Crystals of space group P-43m that contain arsenic, calculated lattice parameter a and density

For 6 crystals of space group P-43m that contain arsenic, the lattice parameter a and density were calculated at the PBE+D3 level in CP2K 2026.2. The results are tabulated below. The mean atomic mass listed was obtained from the formula of each crystal.

| crystal | a (Å) | density (g/cm³) | mean atomic mass (u) |
|---|---|---|---|
| B4SbAs3 | 4.92 | 5.44 | 49 |
| Al4SbAs3 | 5.83 | 3.80 | 57 |
| Li4ZnCd3As4 | 6.18 | 5.15 | 61 |
| Ga4SbAs3 | 5.85 | 5.19 | 78 |
| GaIn3As4 | 6.05 | 5.34 | 89 |
| In4SbAs3 | 6.27 | 5.42 | 101 |

The lattice parameter a was largest for In4SbAs3 (6.27 Å) and smallest for B4SbAs3 (4.92 Å). As a rule, where the lattice parameter a was larger, the mean atomic mass was higher too. The trend did not hold for Li4ZnCd3As4 compared with Ga4SbAs3. Although Li4ZnCd3As4 had the larger lattice parameter a (6.18 Å versus 5.85 Å), its mean atomic mass (61 u) was lower than that of Ga4SbAs3 (78 u). The lattice parameter a of Al4SbAs3 (5.83 Å) was close to that of Ga4SbAs3 (5.85 Å), while the mean atomic mass differed markedly, at 57 u and 78 u. For B4SbAs3 4.92 Å, Al4SbAs3 5.83 Å, Ga4SbAs3 5.85 Å, In4SbAs3 6.27 Å, with one element moving down its group, each step gave a higher lattice parameter a.